Table of band gaps for crystals that contain fluorine

Here are 14 crystals that contain fluorine with their band gaps. The values come from vdW-DF-cx calculations run in SIESTA. Before these calculations, the structures had been relaxed with PBE. Mean atomic mass is listed for reference. It follows from the formula.

```
crystal                    mean atomic mass (u)  band gap (eV)
BaFeSbF (P4/nmm)                             83           0.00
BaCdSbF (P4/nmm)                             98           0.37
BaMnSbF (P4/nmm)                             83           0.61
KNiF3 (cubic perovskite)                     31           1.22
BaZnBO3F (P-6)                               40           3.76
Ba3MgZn2B3O9F3 (R3)                          38           3.90
Ba3Mg2ZnB3O9F3 (R3)                          36           4.06
BaMgBO3F (P-6)                               34           4.25
BaClF (P4/nmm)                               64           5.83
NaMgF3 (cubic perovskite)                    21           6.14
RbNa3Mg4F12 (Im-3m)                          24           6.34
RbNaMg2F6 (P4/mmm)                           27           6.55
Rb3NaMg4F12 (Im-3m)                          30           6.76
RbMgF3 (cubic perovskite)                    33           6.99
```

On the whole, mean atomic mass goes down as band gap goes up: where the band gap is larger, the mean atomic mass tends to be lower. Compare BaClF and KNiF3: BaClF has a band gap of 5.83 eV and KNiF3 one of 1.22 eV, so BaClF has the larger band gap. Its mean atomic mass is higher, though: 64 u for BaClF, 31 u for KNiF3.

Splitting the table: 3 crystals contain antimony, and their mean band gap is 0.33 eV, against 5.07 eV for the remaining ones. The largest band gap belongs to RbMgF3 (6.99 eV), the smallest to BaFeSbF (0.00 eV).